Here are 16 crystals that contain tellurium with their volume per atom, density and formation energy. Every value was computed with SCAN+rVV10, and the runs were done in VASP.

| crystal | volume per atom (Å³) | density (g/cm³) | formation energy (eV/atom) |
|---|---|---|---|
| NaIn3Sb2Te2 (P-4m2) | 36.1 | 4.981 | -0.380 |
| Sb2Te5 (C2/m) | 35.5 | 5.898 | 0.049 |
| HgTe (wurtzite) | 33.8 | 8.055 | -0.134 |
| In3AgSb2Te2 (P-4m2) | 33.8 | 5.838 | -0.203 |
| CdAg2SnTe4 (I-42m) | 32.9 | 6.032 | -0.174 |
| Bi4Te4SeS (P2/m) | 32.1 | 7.544 | -0.226 |
| Cd2TeSe (I-42d) | 31.3 | 5.728 | -0.547 |
| Hg2TeSe (I-42d) | 31.2 | 8.076 | -0.157 |
| Bi2TeSe2 (Cm) | 31.2 | 7.495 | -0.243 |
| GaInGe2Te6 (P312) | 30.9 | 5.879 | -0.143 |
| In2TeSe (Fmmm) | 30.1 | 6.025 | -0.389 |
| In2Bi2Te3S3 (Pm) | 28.7 | 6.512 | -0.340 |
| Cd4TeS3 (P-43m) | 27.2 | 5.134 | -0.668 |
| Mg4TeS3 (Cm) | 24.8 | 2.691 | -1.468 |
| Pt3Te4Se2 (R3) | 23.0 | 10.068 | -0.504 |
| TeO2 (Aea2) | 14.0 | 6.314 | -0.892 |

Crystals with a higher formation energy mostly have a larger volume per atom as well, though the trend is not strict. An exception to this trend shows up with GaInGe2Te6 and NaIn3Sb2Te2. Although GaInGe2Te6 has the higher formation energy of the two (-0.143 eV/atom against -0.380 eV/atom), its volume per atom is smaller, at 30.9 Å³ against 36.1 Å³. The 3 crystals that contain antimony have a mean volume per atom of 35.1 Å³, compared with 28.6 Å³ for the rest. The largest volume per atom belongs to NaIn3Sb2Te2 and the smallest volume per atom to TeO2, with 36.1 Å³ and 14.0 Å³ respectively.

Whether all of these crystals can be made is not something calculations of this kind can answer. Some exist only on paper.